For 9 point defects in crystals that contain sulfur we ran r2SCAN calculations in the unnamed plane-wave code. The table shows the resulting defect formation energy, outward shift of the neighbours and gap between filled and empty levels.

| crystal | crystal structure | defect | defect formation energy (eV) | mean outward shift of neighbours (Å) | gap between filled and empty levels (eV) |
|---|---|---|---|---|---|
| BaZrS3 | Pnma | Ba vacancy, cell of 39 atoms | 7.75 | 0.06 | 0.000 |
| MgCdSeS | P3m1 | Mg vacancy, cell of 35 atoms | 5.85 | 0.03 | 0.000 |
| W4SeS7 | – | S vacancy (site 2 of 3), sheet, cell of 35 atoms | 3.15 | -0.02 | 1.343 |
| RbInS2 | I4/mcm | S vacancy, cell of 31 atoms | 2.82 | -0.20 | 1.801 |
| MgS | rock salt | S vacancy, cell of 53 atoms | 1.45 | -0.07 | 1.720 |
| ZrPtSn2Se4S4 | – | Sn-on-Se antisite (next to 1 Pt and 2 Sn), sheet, cell of 36 atoms | 1.34 | -0.02 | 0.698 |
| WMoS4 | – | Mo-on-W antisite, sheet, cell of 36 atoms | -0.20 | 0.00 | 1.721 |
| GaCuSeS | Cc | S-on-Se antisite, +0.75% biaxial strain in the (001) plane, cell of 32 atoms | -0.23 | -0.10 | 0.827 |
| Zn2SeS | P-4m2 | S-on-Se antisite, cell of 32 atoms | -0.31 | -0.09 | 2.184 |

If you compare pairs of crystals, the one with the larger outward shift of the neighbours mostly has the smaller gap between filled and empty levels. Not every pair follows this. For the Mo-on-W antisite in WMoS4 the outward shift of the neighbours is 0.00 Å and the gap between filled and empty levels is 1.721 eV. For the S-on-Se antisite in GaCuSeS they are -0.10 Å and 0.827 eV. So the larger outward shift of the neighbours here comes with the larger gap between filled and empty levels. All defects here are neutral. Their energies refer to atoms exchanged with the pure elements.